Calculations with HISS, run in the unnamed code, supplied the minimum direct gaps of the 9 crystals that contain phosphorus collected in the table below. The geometry of each crystal came from an earlier relaxation with r2SCAN, a method other than the one used for the values here. The mean atomic mass does not come from the calculations at all but simply from the composition in the formula. The calculations leave aside whether these crystals can all be synthesised, and indeed some of them are known only on paper.

```
crystal,minimum direct gap (eV),mean atomic mass (u)
Al2In2AsP3 (Amm2),2.59,56
Al2CuPSe2 (I-4m2),2.51,51
Al3InP4 (Amm2),2.46,40
MgCdGe2P4 (I-4),2.43,51
Ga2CuPSe2 (I-4m2),1.75,65
Al2In2SbP3 (Amm2),1.62,62
Ga3InAs2P2 (P3m1),1.23,67
GaIn2As2P (I-4m2),1.19,80
Al2In2BiP3 (Amm2),1.01,73
```

Of all the crystals listed, Al2In2AsP3 has the largest minimum direct gap, namely 2.59 eV, and Al2In2BiP3 the smallest, namely 1.01 eV. As a rule, crystals with a larger minimum direct gap here have a lower mean atomic mass, though the pattern is not without exceptions. Not every crystal follows suit. Although Al2In2AsP3 exceeds Al3InP4 in minimum direct gap, with 2.59 eV against 2.46 eV, its mean atomic mass of 56 u is higher than that of Al3InP4, which is 40 u. A mean minimum direct gap of 1.39 eV for the 3 crystals that contain gallium stands against 2.10 eV for all the others. Replacing a single element with the next one down its group of the periodic table lowers the minimum direct gap at every step: Al2In2AsP3 2.59 eV, Al2In2SbP3 1.62 eV, Al2In2BiP3 1.01 eV.